### Calculated densities of states near the Fermi level of crystals that contain tantalum

For 10 crystals that contain tantalum, the densities of states near the Fermi level given below were calculated with MS2 using VASP. Before these calculations, the structures were relaxed with PBE. Mean atomic masses derive from the formulas, not from the calculations.

```
crystal           structure  DOS within 0.2 eV of the Fermi level (states/eV per atom)  mean atomic mass (u)
TaW2                   Fmmm                                                      0.456                   183
ZrTa3Si4               Pmm2                                                      0.445                    93
Ti2Ta2VC5              R-3m                                                      0.328                    57
Ta3Nb2Ru5              P2/m                                                      0.593                   123
Ta3AgW4                  Pm                                                      0.714                   173
Ta3Sb                 Pm-3n                                                      0.358                   166
TaMoN2                P-6m2                                                      0.472                    76
BaTaO3     cubic perovskite                                                      0.243                    73
ZrTa2N3                 P-6                                                      0.227                    83
Sc2TaSbN4             P-6m2                                                      0.218                    56
```

Of the crystals listed, Ta3AgW4 has the highest density of states near the Fermi level (0.714 states/eV per atom) and Sc2TaSbN4 the lowest density of states near the Fermi level (0.218 states/eV per atom). In most cases the density of states near the Fermi level is higher where the mean atomic mass is higher. Although the mean atomic mass of Ta3Sb is higher than that of TaMoN2 (166 u against 76 u), its density of states near the Fermi level is lower (0.358 states/eV per atom against 0.472 states/eV per atom). Crystals that contain nitrogen, 3 in number, average a density of states near the Fermi level of 0.306 states/eV per atom, the others 0.448 states/eV per atom.